Crystals that contain cobalt: calculated density and mean nearest-neighbour distance

For 10 crystals that contain cobalt, the density and mean nearest-neighbour distance were calculated with EAM using LAMMPS 22 Jul 2025, and the results are collected in the following table. The mean atomic mass given in the table is not a calculated result but follows directly from the chemical formula.

<table>
<tr><th>crystal</th><th>structure</th><th>density (g/cm³)</th><th>mean atomic mass (u)</th><th>mean nearest-neighbour distance (Å)</th></tr>
<tr><td>Fe4Co6NiPt</td><td>Fmm2</td><td>10.11</td><td>69.2</td><td>2.4890</td></tr>
<tr><td>CoNi2Cu2</td><td>R-3m</td><td>8.90</td><td>60.7</td><td>2.5030</td></tr>
<tr><td>Fe2Co3Ni2Pt</td><td>R3m</td><td>10.75</td><td>75.1</td><td>2.5065</td></tr>
<tr><td>Fe5Co2Ni3</td><td>P2/m</td><td>8.38</td><td>57.3</td><td>2.5105</td></tr>
<tr><td>Fe2Co2Ni</td><td>R3m</td><td>8.48</td><td>57.6</td><td>2.5114</td></tr>
<tr><td>Co3Ni2Pt3</td><td>R3m</td><td>14.49</td><td>109.9</td><td>2.5492</td></tr>
<tr><td>Co3Mo</td><td>P6_3/mmc</td><td>9.27</td><td>68.2</td><td>2.5655</td></tr>
<tr><td>AlCoNiPt</td><td>Pmmm</td><td>10.86</td><td>84.9</td><td>2.6201</td></tr>
<tr><td>TaCoMo</td><td>P3m1</td><td>12.25</td><td>111.9</td><td>2.6534</td></tr>
<tr><td>TaCo</td><td>WC type</td><td>14.30</td><td>119.9</td><td>2.6553</td></tr>
</table>

Among all entries, the highest density is found for Co3Ni2Pt3 and the lowest density for Fe5Co2Ni3, with values of 14.49 g/cm³ and 8.38 g/cm³ respectively. Sorting the crystals by density reveals a general tendency for the mean atomic mass to be higher where the density is higher.

The trend does not hold for every pair. For Co3Ni2Pt3 the density is 14.49 g/cm³, higher than the 12.25 g/cm³ of TaCoMo, but the mean atomic mass of Co3Ni2Pt3 is 109.9 u, which is lower than the 111.9 u found for TaCoMo. Why is TaCoMo less dense than Co3Ni2Pt3, when its atoms are heavier? The explanation lies in the volumes: each atom of TaCoMo occupies 15.17 Å³, each atom of Co3Ni2Pt3 only 12.60 Å³, and since density is mean atomic mass over volume per atom, this difference decides the outcome. Averaged over the 4 crystals that contain iron, the density is 9.43 g/cm³, compared with 11.68 g/cm³ for the others.